### The minimum direct gaps of crystals of space group R3m from calculations

We use the unnamed code with HSEsol to calculate the minimum direct gaps of 12 crystals of space group R3m. The table shows the results. We first relax all structures with PBEsol and then carry out the calculations on them. The mean atomic mass does not come from the calculations. It follows directly from the chemical formula.

| crystal | mean atomic mass (u) | minimum direct gap (eV) |
|---|---|---|
| K2Li2AsBr | 41.15 | 0.9 |
| Rb2Li2AsBr | 56.61 | 0.9 |
| Na2Li2AsBr | 35.78 | 0.6 |
| Zn3Hg2S5 | 75.76 | 1.3 |
| ScZnAlO4 | 28.76 | 5.0 |
| GaBAs2 | 57.59 | 1.1 |
| Zn3Cd2SeS4 | 62.82 | 2.2 |
| Si2Ge3 | 54.81 | 1.4 |
| Al2GaInBN5 | 31.94 | 2.2 |
| BaSrTi2O6 | 41.67 | 3.5 |
| Mg2Zn3SeS4 | 45.20 | 2.8 |
| AlGa3P4 | 45.01 | 2.6 |

The mean atomic mass does not follow the minimum direct gap in any clear way here. The 4 crystals that contain arsenic have a mean minimum direct gap of 0.9 eV, while the others average 2.6 eV.

Whether all of these crystals can be made is a question these calculations do not answer, and some of them exist only on paper.